### Crystals of space group P3_221: band gaps

Calculated band gaps for 8 crystals of space group P3_221. Method GLLB-SC, program GPAW. Before the runs, all structures had been relaxed with r2SCAN. Note on mean atomic mass: derived from the formula only.

```
crystal  band gap (eV)  mean atomic mass (u)
Se                1.82                  79.0
Te                0.63                 127.6
HgSe              1.81                 139.8
TiO2              5.83                  26.6
HgTe              1.19                 164.1
S                 3.52                  32.1
SiO2              9.94                  20.0
HgS               2.76                 116.3
```

In most rows a higher mean atomic mass goes with a smaller band gap. HgSe vs Te: the mean atomic mass of HgSe is higher (139.8 u vs 127.6 u), its band gap larger (1.81 eV vs 0.63 eV). Contrary to the trend. Group series HgS 2.76 eV, HgSe 1.81 eV, HgTe 1.19 eV: band gap goes down at each step. The largest band gap belongs to SiO2 (9.94 eV) and the smallest to Te (0.63 eV).